Here we look at 11 films that contain strontium. The table shows their band gap and electron affinity. We calculated these values with PBE, using SIESTA.

```
crystal           crystal structure                     film  band gap (eV)  electron affinity (eV)
SrCa2BiP(110)                P4/mmm                   12.3 Å           0.25                   2.922
SrCdPbP2(0001)                    –  15 Å, Pb at the surface           0.38                   2.864
SrAl2Si2(11-20)               P-3m1                    8.4 Å           0.47                   2.898
SrZnCdP2(0001)                    –  15 Å, Zn at the surface           0.56                   4.040
SrCd2P2(0001)                     –  15 Å, Cd at the surface           0.79                   3.159
Sr2PH(11-20)                   P3m1                    6.6 Å           1.21                   1.655
Sr2SO(11-20)                   R-3m                    5.9 Å           1.54                   1.788
BaSr2CaO4(11-20)                  –   8 Å, Ca at the surface           2.21                   0.553
Sr2HfO4(010)                   Pbam                    5.2 Å           2.76                   0.929
Sr2ZrSnO6(100)                 I4/m                    5.8 Å           3.06                   1.976
SrHfO3(100)                  I4/mcm                    5.8 Å           3.79                   1.083
```

Let us start with the electron affinity. SrZnCdP2(0001) has the largest electron affinity in the table, at 4.040 eV. BaSr2CaO4(11-20) has the smallest, at 0.553 eV. The band gap and the electron affinity tend to move in opposite directions. Where the band gap is larger, the electron affinity is usually smaller. A few crystals may not follow this. Take SrCd2P2(0001) and SrCdPbP2(0001) as a counterexample. Their band gap values are 0.79 eV and 0.38 eV. Their electron affinity values are 3.159 eV and 2.864 eV. So SrCd2P2(0001) has the larger band gap, but its electron affinity is larger. Likewise, SrZnCdP2(0001) and SrCa2BiP(110) do not fit the tendency. The band gap of SrZnCdP2(0001), 0.56 eV, is larger than the 0.25 eV of SrCa2BiP(110). Even so, SrZnCdP2(0001) has the larger electron affinity. Its value is 4.040 eV, while SrCa2BiP(110) has 2.922 eV. Let us compare averages. The 5 crystals that contain oxygen have a mean electron affinity of 1.266 eV. The rest have a mean electron affinity of 2.923 eV.